Crystals of space group R-3: density, lattice parameter a and band gap

Below are density, lattice parameter a and band gap of 12 crystals of space group R-3. We calculated them with VASP at the optPBE-vdW level. The mean atomic mass follows directly from each formula.

```
crystal    density (g/cm³)  a (Å)  band gap (eV)  mean atomic mass (u)
PdSnCl6               3.71   6.26           0.00                  54.7
SiI3                  3.88   7.31           2.64                 102.2
PdSnH6                3.95   5.16           0.00                  28.9
SnI3                  4.12   7.55           1.36                 124.9
GeI3                  4.18   7.37           1.56                 113.3
MgGeO3                4.78   5.01           3.68                  29.0
CaLa2MnO6             5.83   5.84           1.91                  46.9
ZnGeO3                5.95   5.06           2.12                  37.2
Sr2ScBiO6             6.08   5.91           1.86                  52.5
CdGeO3                6.50   5.20           1.40                  46.6
La2MnCdO6             6.73   5.85           1.83                  54.1
La2MnNiO6             6.83   5.57           0.59                  48.7
```

The series SiI3 2.64 eV, GeI3 1.56 eV, SnI3 1.36 eV changes one element down a group. The band gap goes down with every step. The lattice parameter a does not follow the band gap in any obvious way. The mean band gap is 0.45 eV for the 3 crystals that contain tin. It is 1.95 eV for all other entries.